### Calculated band gap and density for crystals that contain zinc

This page collects the band gap and density of 14 crystals that contain zinc, as calculated with r2SCAN in GPAW.

| crystal | structure | band gap (eV) | density (g/cm³) |
|---|---|---|---|
| ZnCdPb2As4 | I-4 | 0.0 | 6.58 |
| ZnHgTeSe | R3m | 0.0 | 6.80 |
| ZnHgAs | half-Heusler | 0.0 | 8.36 |
| Na2ZnHgH6 | Fm-3m | 0.0 | 4.79 |
| ZnCu2GeTe4 | Aem2 | 0.0 | 5.94 |
| ZnCd3O4 | P-43m | 0.2 | 6.45 |
| ZnFe4NiO8 | R3m | 0.7 | 5.28 |
| ZnAgF3 | Pnma | 2.1 | 6.15 |
| Zn4SeS3 | P-43m | 2.4 | 4.50 |
| MgZnO2 | P4/nmm | 2.7 | 5.30 |
| Na6ZnS4 | P6_3mc | 2.7 | 2.34 |
| Mg3ZnO4 | P-6m2 | 3.0 | 3.78 |
| Na2ZnSiO4 | Pc | 3.9 | 3.36 |
| ZnF2 | rutile | 4.2 | 4.96 |

Of all the entries, ZnHgAs comes out with the highest density (8.36 g/cm³) and Na6ZnS4 with the lowest density (2.34 g/cm³). The band gap and the density run roughly against each other in this table, in that a larger band gap usually comes with a lower density. One exception is ZnAgF3 against Na2ZnHgH6: ZnAgF3 has the larger band gap (2.1 eV against 0.0 eV), yet its density is higher, at 6.15 g/cm³ compared with 4.79 g/cm³. Another counter-example: although ZnF2 has a larger band gap than Na6ZnS4 (4.2 eV and 2.7 eV respectively), its density is higher, at 4.96 g/cm³ compared with 2.34 g/cm³.